## Density and bulk modulus across crystals of space group C2/c

The table below gives density and bulk modulus for 10 crystals of space group C2/c, all calculated with MACE-MPA-0 using MACE.

```
crystal     density (g/cm³)  bulk modulus (GPa)
Zn3As2O8               4.00               34.86
Sr2MgPd2               5.18               39.27
LaNbSe4                5.57               42.02
NaLiAg2O2              5.19               52.32
SrC2                   3.19               54.50
CuAg2O3                6.69               90.29
Li3Ni2SbO6             4.94              103.56
CoCu3                  8.84              140.25
NiPd3                 10.89              159.64
Ta3NbC4               12.61              372.02
```

Where the bulk modulus is higher, the density is usually higher too. One case against the trend: for SrC2 the bulk modulus is 54.50 GPa and the density is 3.19 g/cm³, for Sr2MgPd2 the bulk modulus is 39.27 GPa and the density is 5.18 g/cm³. The higher bulk modulus here comes with the lower density. A further case is Li3Ni2SbO6 compared with LaNbSe4. Its bulk modulus is higher (103.56 GPa versus 42.02 GPa), and still the density comes out lower for Li3Ni2SbO6, at 4.94 g/cm³ against 5.57 g/cm³ for LaNbSe4. The highest bulk modulus in the table belongs to Ta3NbC4 (372.02 GPa), the lowest to Zn3As2O8 (34.86 GPa).